Below are 11 crystals that contain indium. Their formation energy, volume per atom and density were calculated with PET-OMAD-S+D3(BJ). The program was UPET 0.3.1. The mean atomic mass was not calculated. It is taken from the formula.

| crystal | structure | mean atomic mass (u) | formation energy (eV/atom) | volume per atom (Å³) | density (g/cm³) |
|---|---|---|---|---|---|
| In2CuAuTe2Se2 | C2 | 113 | -0.15 | 27.30 | 6.9 |
| AlGa3InN5 | Cm | 42 | -0.43 | 10.24 | 6.8 |
| Y2ScInN4 | Cm | 49 | -1.51 | 12.78 | 6.4 |
| In4Sb3As | P-43m | 112 | -0.01 | 31.80 | 5.9 |
| In4GeSb2Te | I-42m | 113 | -0.01 | 32.18 | 5.8 |
| Y2Sc4InN7 | I4mm | 41 | -1.78 | 12.03 | 5.6 |
| InAlN2 | Pmc2_1 | 42 | -0.79 | 12.54 | 5.6 |
| NaInCd2Se4 | I-42m | 85 | -0.59 | 28.10 | 5.0 |
| Al2InN3 | R3 | 35 | -0.99 | 11.82 | 4.9 |
| Al5Ga2In3As10 | Pm | 68 | -0.26 | 23.64 | 4.8 |
| InB7N8 | Cm | 19 | -0.94 | 11.33 | 2.8 |

The mean formation energy is -1.07 eV/atom for the 6 crystals that contain nitrogen. It is -0.20 eV/atom for the others. The formation energy and the mean atomic mass tend to rise together. There may be exceptions. Compare InB7N8 with Y2ScInN4. InB7N8 has a formation energy of -0.94 eV/atom, Y2ScInN4 one of -1.51 eV/atom. Still, InB7N8 has a lower mean atomic mass, with 19 u against 49 u.